Minimum direct gaps: crystals of space group P6_3/mmc

We calculated the minimum direct gaps of 7 crystals of space group P6_3/mmc with r2SCAN+D4, using VASP 6.6.1. The table collects the results. All structures were first relaxed with PBEsol. The calculations here then started from them. The mean atomic mass is not a calculated result. It follows from the formula.

```
crystal	minimum direct gap (eV)	mean atomic mass (u)
C	5.195	12.01
CsInO2	2.737	69.93
NaLiS2	1.815	23.51
CaIn2P2	1.196	66.33
NaLiSe2	0.850	46.97
Rb3Sb	0.621	94.54
NaLiTe2	0.433	71.28
```

Crystals with a larger minimum direct gap mostly have a lower mean atomic mass. CsInO2 and NaLiSe2 go against this. CsInO2 has the larger minimum direct gap, 2.737 eV to 0.850 eV, while its mean atomic mass of 69.93 u is higher than the 46.97 u of NaLiSe2. Of the crystals here, 3 contain sodium. The minimum direct gap averages 1.033 eV among them and 2.437 eV among the rest. The minimum direct gap ranges from 0.433 eV for NaLiTe2 up to 5.195 eV for C.